Crystals of space group Pmm2: density of states near the Fermi level, mean nearest-neighbour distance and formation energy

This table brings together 8 crystals of space group Pmm2 and their density of states near the Fermi level, mean nearest-neighbour distance and formation energy. The numbers come from PBE+D3(BJ) calculations run in the unnamed plane-wave code. The mean atomic mass is not a result of the calculations. It follows directly from the formula.

```
crystal    DOS within 0.2 eV of the Fermi level (states/eV per atom)  mean atomic mass (u)  mean nearest-neighbour distance (Å)  formation energy (eV/atom)
AlB3Sb2P2                                                       0.19                 45.61                               1.9988                       0.695
VSnPbC                                                          0.66                 97.22                               2.2366                       0.660
TiSnPbC                                                         0.60                 96.45                               2.2707                       0.411
HfSnPbC                                                         0.47                129.10                               2.3670                       0.376
B4SbN3                                                          0.29                 25.88                               1.4897                       0.151
AlB3SbN3                                                        0.11                 27.90                               1.5872                       0.040
Al2B2SbN3                                                       0.12                 29.92                               1.7192                      −0.127
CuSn3O4                                                         0.23                 60.46                               2.0718                      −1.065
```

No crystal here goes above the mean nearest-neighbour distance of HfSnPbC, which is 2.3670 Å, or below that of B4SbN3, which is 1.4897 Å. If you sort the crystals by mean atomic mass, the mean nearest-neighbour distance generally climbs along with it, if not at every single step. Not all crystals follow this pattern. The mean atomic mass is higher for VSnPbC (97.22 u) than for TiSnPbC (96.45 u), whereas the mean nearest-neighbour distance of VSnPbC (2.2366 Å) is smaller than that of TiSnPbC (2.2707 Å).